### Mean nearest-neighbour distance and band gap, crystals that contain aluminium

Mean nearest-neighbour distance and band gap of 10 crystals that contain aluminium, from r2SCAN calculations in VASP 6.6.1. Unlike the other columns, mean atomic mass follows directly from the formula.

```
crystal     structure  mean atomic mass (u)  mean nearest-neighbour distance (Å)  band gap (eV)
AlGa4As5           Cm                  68.0                                 2.45            1.2
TiAl6W           Cmmm                  49.2                                 2.68            0.0
ScAl3Ga2N6         Cm                  29.1                                 1.91            3.6
ZnAl4Ni          I422                  38.7                                 2.51            0.0
AlGa2Sb3       C222_1                  88.6                                 2.66            0.8
ScAlGa2N4        Cmmm                  33.4                                 2.08            0.9
HfTaAlC         P-3m1                  99.6                                 2.38            0.0
LiAlAg2         Pm-3m                  62.4                                 2.71            0.0
Ti2AlW       P4_2/mmc                  76.6                                 2.56            0.0
GaAlN2          I-42d                  31.2                                 1.90            3.4
```

Mean band gap: 2.6 eV for the 3 crystals that contain nitrogen, 0.3 eV for the rest. Mostly, a crystal with a larger band gap has a smaller mean nearest-neighbour distance. An exception is AlGa2Sb3: its band gap is larger than that of HfTaAlC (0.8 eV against 0.0 eV), yet its mean nearest-neighbour distance is larger (2.66 Å against 2.38 Å).